Here we have calculated the maximum zone-centre phonon frequency without LO shift and volume per atom for 12 crystals of space group I4/mmm, using EAM as the method and LAMMPS as the program, and collected the results in a table.

```json
[
  {"crystal": "Fe4Ni", "max. phonon at Γ, no LO shift (cm⁻¹)": 360.14, "volume per atom (Å³)": 11.4},
  {"crystal": "Fe4Pt", "max. phonon at Γ, no LO shift (cm⁻¹)": 291.74, "volume per atom (Å³)": 11.7},
  {"crystal": "Ni3Pd", "max. phonon at Γ, no LO shift (cm⁻¹)": 280.15, "volume per atom (Å³)": 12.0},
  {"crystal": "Fe4Pd", "max. phonon at Γ, no LO shift (cm⁻¹)": 268.43, "volume per atom (Å³)": 12.2},
  {"crystal": "Cu3Pt2", "max. phonon at Γ, no LO shift (cm⁻¹)": 248.11, "volume per atom (Å³)": 12.9},
  {"crystal": "PdPt3", "max. phonon at Γ, no LO shift (cm⁻¹)": 183.85, "volume per atom (Å³)": 14.9},
  {"crystal": "WMo8", "max. phonon at Γ, no LO shift (cm⁻¹)": 256.48, "volume per atom (Å³)": 15.7},
  {"crystal": "Ta2Mo5", "max. phonon at Γ, no LO shift (cm⁻¹)": 232.80, "volume per atom (Å³)": 16.2},
  {"crystal": "TaMo2", "max. phonon at Γ, no LO shift (cm⁻¹)": 226.34, "volume per atom (Å³)": 16.3},
  {"crystal": "TaAl3", "max. phonon at Γ, no LO shift (cm⁻¹)": 277.29, "volume per atom (Å³)": 16.8},
  {"crystal": "Cu2Pb", "max. phonon at Γ, no LO shift (cm⁻¹)": 178.74, "volume per atom (Å³)": 17.8},
  {"crystal": "Ta8Au", "max. phonon at Γ, no LO shift (cm⁻¹)": 155.41, "volume per atom (Å³)": 18.2}
]
```

There is a clear inverse trend between the maximum zone-centre phonon frequency without LO shift and the volume per atom. On the whole, the crystals with a higher maximum zone-centre phonon frequency without LO shift show a smaller volume per atom. We should not expect the rule to hold for every pair. For TaAl3 and PdPt3, the maximum zone-centre phonon frequency without LO shift values are 277.29 cm⁻¹ and 183.85 cm⁻¹, so TaAl3 has the higher one, but the volume per atom values are 16.8 Å³ and 14.9 Å³, and the volume per atom of TaAl3 is larger. Two crystals can be alike in one property and quite different in another. Ni3Pd and TaAl3 have nearly the same maximum zone-centre phonon frequency without LO shift, 280.15 cm⁻¹ and 277.29 cm⁻¹, but their volume per atom differs clearly, at 12.0 Å³ and 16.8 Å³. If we sort the table by maximum zone-centre phonon frequency without LO shift, Fe4Ni comes out on top with 360.14 cm⁻¹, and Ta8Au sits at the bottom with 155.41 cm⁻¹.